We calculated the ionisation energy, electron affinity and band gap of 12 films with (11-20) faces that contain nitrogen with PBE0@PBE in GPAW and list the results below. The calculations rest on structures relaxed earlier with PBE.

| crystal | crystal structure | film | ionisation energy (eV) | electron affinity (eV) | band gap (eV) |
|---|---|---|---|---|---|
| CsLaNF(11-20) | R3m | 7.7 Å | 2.97 | 0.8 | 2.2 |
| Sr2NF(11-20) | R-3m | 7.6 Å | 3.47 | 1.4 | 2.1 |
| BN(11-20) | wurtzite | 12.8 Å | 7.92 | 1.7 | 6.2 |
| SrMg2N2(11-20) | P-3m1 | 3.6 Å | 4.25 | 2.1 | 2.1 |
| AlGaB2N4(11-20) | P3m1 | 5.8 Å | 6.32 | 2.3 | 4.0 |
| AlN(11-20) | wurtzite | 4.7 Å | 6.64 | 2.7 | 3.9 |
| GaAlN2(11-20) | P3m1 | 6.3 Å | 7.11 | 3.0 | 4.1 |
| HfAlN2F(11-20) | P-6m2 | 10.0 Å | 5.40 | 3.1 | 2.3 |
| ZnSiN2(11-20) | P3m1 | 9.2 Å | 6.55 | 3.4 | 3.2 |
| Al2InN3(11-20) | P3m1 | 9.8 Å | 6.39 | 3.5 | 2.8 |
| AlGaIn2N4(11-20) | P3m1 | 8.4 Å | 6.49 | 4.0 | 2.5 |
| GaInN2(11-20) | – | 7 Å, Ga at the surface | 6.88 | 4.4 | 2.4 |

Crystals that contain fluorine, 3 in number, average 2.2 eV in band gap, while the remainder average 3.5 eV. Crystals with a larger band gap tend to have a higher ionisation energy as well. The trend does not hold for AlGaB2N4(11-20) relative to GaInN2(11-20). The band gap is larger for AlGaB2N4(11-20) (4.0 eV) than for GaInN2(11-20) (2.4 eV), while the ionisation energy is lower for AlGaB2N4(11-20) (6.32 eV) than for GaInN2(11-20) (6.88 eV).